Below are 16 crystals of space group Pmmm that contain iridium. Their density, lattice parameter a and formation energy come from PBEsol calculations run in the unnamed plane-wave code. The mean atomic mass is not a calculated result. It follows directly from the formula.

| crystal | density (g/cm³) | mean atomic mass (u) | a (Å) | formation energy (eV/atom) |
|---|---|---|---|---|
| Co2IrRuSi8 | 6.4 | 53 | 3.77 | -0.5050 |
| HfNbVIrO8 | 8.0 | 54 | 3.12 | -2.3070 |
| Al5Ir | 6.1 | 55 | 2.87 | -0.2995 |
| NbVIr2O8 | 8.5 | 55 | 3.07 | -1.6866 |
| Al4CoNi2Ir | 8.2 | 60 | 2.90 | -0.7077 |
| NiIr2RuSi8 | 7.3 | 64 | 3.90 | -0.4858 |
| InFe3Co3Ir | 10.8 | 81 | 2.92 | 0.0573 |
| Al4NiIr2Ru | 10.5 | 82 | 2.96 | -0.8296 |
| AlCoNiIr | 11.7 | 84 | 3.58 | -0.3258 |
| AlNiCuIr | 11.6 | 85 | 2.98 | -0.3783 |
| InFe3Co2Ir2 | 12.4 | 98 | 2.98 | 0.0893 |
| MnFe2Ni5Ir4 | 14.2 | 102 | 3.59 | -0.0608 |
| Fe3Ni5Pt3Ir | 13.9 | 103 | 3.72 | -0.0635 |
| InFe3CoIr3 | 14.1 | 115 | 3.01 | 0.1056 |
| InFe3Ir4 | 15.5 | 131 | 3.05 | 0.1347 |
| NiIrW2 | 18.4 | 155 | 2.71 | -0.1194 |

The lattice parameter a is largest for NiIr2RuSi8 (3.90 Å) and smallest for NiIrW2 (2.71 Å). The lattice parameters a do not follow the mean atomic masses in any clear way in these data.